Properties of crystals that contain indium: elastic constant C11, density and elastic constant C12

In the following table, 6 crystals that contain indium are compared by their elastic constant C11, density and elastic constant C12, as calculated with r2SCAN in GPAW 26.7.0. No calculation is involved in the mean atomic mass, which is obtained from the formula of each crystal.

| crystal | structure | C11 (GPa) | mean atomic mass (u) | density (g/cm³) | C12 (GPa) |
|---|---|---|---|---|---|
| Li3In | Fm-3m | 33.51 | 33.9 | 3.051 | 21 |
| Ga2InSb2As | I-4m2 | 102.57 | 95.5 | 5.540 | 21 |
| Al3In3As5P | P3m1 | 122.80 | 69.2 | 4.575 | 43 |
| LaIn | CsCl type | 64.00 | 126.9 | 6.823 | 47 |
| Zn2InCuS4 | I-42m | 101.05 | 54.7 | 4.465 | 64 |
| InAg | CsCl type | 55.54 | 111.3 | 8.964 | 71 |

Values of the density extend from 8.964 g/cm³ in the case of InAg to 3.051 g/cm³ in the case of Li3In. There is a general tendency for the density to be higher when the mean atomic mass is higher. Against this tendency, the density of LaIn is lower than that of InAg, 6.823 g/cm³ as opposed to 8.964 g/cm³, even though LaIn has the higher mean atomic mass of the two (126.9 u as opposed to 111.3 u). Between the two, LaIn has the heavier atoms yet the lower density. The reason is the space they fill: 30.9 Å³ per atom for LaIn and 20.6 Å³ for InAg.